Comparison of crystals of space group R-3m that contain aluminium by elastic constant C12, maximum zone-centre phonon frequency without LO shift, elastic constant C13 and elastic constant C44

The table below lists the elastic constant C12, maximum zone-centre phonon frequency without LO shift, elastic constant C13 and elastic constant C44 of 8 crystals of space group R-3m that contain aluminium. All values were calculated with PET-OMat-S in UPET 0.3.1.

```
crystal   C12 (GPa)  max. phonon at Γ, no LO shift (cm⁻¹)  C13 (GPa)  C44 (GPa)
Al4Te3         21.9                                   277      34.04         32
Ti2Al3        158.5                                   318      39.68          6
Al4Pb          60.8                                   316      43.60          1
Al7Ag          56.7                                   313      57.92         28
TiNbAl2       101.3                                   317      63.09         24
Al4NiRu        90.2                                   307      88.70         36
Al2Co5Pt      149.0                                   328     105.62         46
TaAl4Co       110.9                                   369     110.07        102
```

By and large, the maximum zone-centre phonon frequency without LO shift and the elastic constant C12 rise together here: where the maximum zone-centre phonon frequency without LO shift is higher, the elastic constant C12 is usually higher too. TaAl4Co runs against this trend. Its maximum zone-centre phonon frequency without LO shift is higher than that of Ti2Al3 (369 cm⁻¹ against 318 cm⁻¹), yet its elastic constant C12 is lower (110.9 GPa against 158.5 GPa). Although the maximum zone-centre phonon frequency without LO shift of Ti2Al3 (318 cm⁻¹) nearly matches that of Al4Pb (316 cm⁻¹), the elastic constant C12 of Ti2Al3 is 158.5 GPa, well away from the 60.8 GPa of Al4Pb. The maximum zone-centre phonon frequency without LO shift spans a range from 277 cm⁻¹ for Al4Te3 up to 369 cm⁻¹ for TaAl4Co, which mark the lowest and highest values in the set.